# Formation energy and volume per atom of crystals of space group Fd-3m that contain germanium

The table lists the formation energy and volume per atom of 10 crystals of space group Fd-3m that contain germanium, calculated with PBE in VASP 6.6.1. The mean atomic mass requires no calculation, since it is fixed by the chemical formula.

```json
[
  {"crystal": "Ta2Ge2O7", "mean atomic mass (u)": 56.3, "formation energy (eV/atom)": -2.117, "volume per atom (Å³)": 13.2},
  {"crystal": "Ti3CoGe2C", "mean atomic mass (u)": 51.4, "formation energy (eV/atom)": -0.730, "volume per atom (Å³)": 13.1},
  {"crystal": "Ge3As4", "mean atomic mass (u)": 73.9, "formation energy (eV/atom)": 0.237, "volume per atom (Å³)": 23.1},
  {"crystal": "Ni2Hg3Ge", "mean atomic mass (u)": 132.0, "formation energy (eV/atom)": 0.085, "volume per atom (Å³)": 17.0},
  {"crystal": "Zn6Ni7Ge2", "mean atomic mass (u)": 63.2, "formation energy (eV/atom)": -0.228, "volume per atom (Å³)": 12.7},
  {"crystal": "Be6Ni7Ge2", "mean atomic mass (u)": 40.7, "formation energy (eV/atom)": -0.367, "volume per atom (Å³)": 10.1},
  {"crystal": "Al3Ni2Ge", "mean atomic mass (u)": 45.2, "formation energy (eV/atom)": -0.302, "volume per atom (Å³)": 13.9},
  {"crystal": "Cd3Fe2Ge", "mean atomic mass (u)": 86.9, "formation energy (eV/atom)": 0.072, "volume per atom (Å³)": 17.3},
  {"crystal": "Ta3Fe2Ge", "mean atomic mass (u)": 121.2, "formation energy (eV/atom)": -0.240, "volume per atom (Å³)": 14.8},
  {"crystal": "Ge2Bi2O7", "mean atomic mass (u)": 61.4, "formation energy (eV/atom)": -1.424, "volume per atom (Å³)": 12.4}
]
```

With 23.1 Å³, Ge3As4 shows the largest volume per atom of the crystals listed, whereas Be6Ni7Ge2 shows the smallest volume per atom, 10.1 Å³. Across the table, formation energy and volume per atom tend to increase together: crystals with a higher formation energy mostly have a larger volume per atom. Be6Ni7Ge2 and Ta2Ge2O7 run counter to this trend. The formation energy is −0.367 eV/atom for Be6Ni7Ge2 and −2.117 eV/atom for Ta2Ge2O7, whereas the volume per atom is 10.1 Å³ and 13.2 Å³, so that the volume per atom of Be6Ni7Ge2 is smaller despite its higher formation energy.